**Crystals that contain manganese: bulk modulus, elastic constant C11 and net spin moment per atom**

Below are r2SCAN results for 11 crystals that contain manganese. The calculations were run in the unnamed plane-wave code and give the bulk modulus, elastic constant C11 and net spin moment per atom of each crystal.

| crystal | structure | bulk modulus (GPa) | C11 (GPa) | net moment per atom (μB) |
|---|---|---|---|---|
| La2MnZnO6 | R-3 | 175.6 | 271 | 0.300 |
| MnFePd6 | Fm-3m | 175.3 | 229 | 1.181 |
| SrMnSeO6 | P312 | 119.5 | 264 | 0.333 |
| MnPtSb | half-Heusler | 117.9 | 152 | 1.386 |
| SrMnWO6 | P312 | 110.3 | 244 | 0.333 |
| MnPdSb | half-Heusler | 102.7 | 128 | 1.408 |
| Mn2FeP6C6 | P-31m | 91.8 | 172 | 0.133 |
| MgMnF6 | Fm-3m | 87.0 | 210 | 0.375 |
| Mn3CdGe2 | P6/mmm | 72.4 | 111 | 1.530 |
| MnInAsSe | R3m | 55.4 | 94 | 1.250 |
| BaMnF6 | Fm-3m | 45.1 | 114 | 0.375 |

The net spin moment per atom of Mn3CdGe2 is the largest in this set, at 1.530 μB. At the other end, Mn2FeP6C6 has a net spin moment per atom of 0.133 μB. There is an inverse tendency between net spin moment per atom and elastic constant C11. Crystals with a larger net spin moment per atom mostly show a lower elastic constant C11.

An example against the trend is SrMnSeO6. Its net spin moment per atom of 0.333 μB exceeds the 0.133 μB of Mn2FeP6C6. Its elastic constant C11 of 264 GPa is nonetheless higher than that of Mn2FeP6C6, which is 172 GPa. The 3 crystals that contain oxygen have a mean net spin moment per atom of 0.322 μB. For the others, the mean is 0.955 μB.

These calculations say nothing about whether all the crystals can be made. A few of them exist only on paper.